This table covers 15 crystals of space group Pm that contain carbon. The columns give formation energy and lattice parameter a, calculated with PBEsol using SIESTA 5.4.2.

```
crystal        formation energy (eV/atom)  a (Å)
Hf4Ti2C3N3                          -1.62  5.475
Ta4Nb2CN5                           -1.41  5.193
Ta4NbWCN5                           -1.31  5.168
WSiC2O8                             -1.29  5.185
Ta4W2CN5                            -1.13  5.152
BaPbC2S2N2Cl2                       -0.78  5.744
BaSnC2S2N2Cl2                       -0.74  5.748
Hf2Ta3V3C8                          -0.68  6.212
BaCdC2S2N2Cl2                       -0.68  5.679
NbWCN                               -0.53  5.280
Nb3Si5Ge4C4                          0.09  5.165
Si5C3                                0.16  4.710
Si5Ge4Sn3C4                          0.38  5.573
Si5Ge4Pb3C4                          0.47  5.630
SiSnPbC                              0.90  5.765
```

Knowing the formation energy of a crystal here says little about its lattice parameter a. Averaged over the 3 crystals that contain sulfur, the lattice parameter a is 5.724 Å. The remaining crystals give 5.376 Å.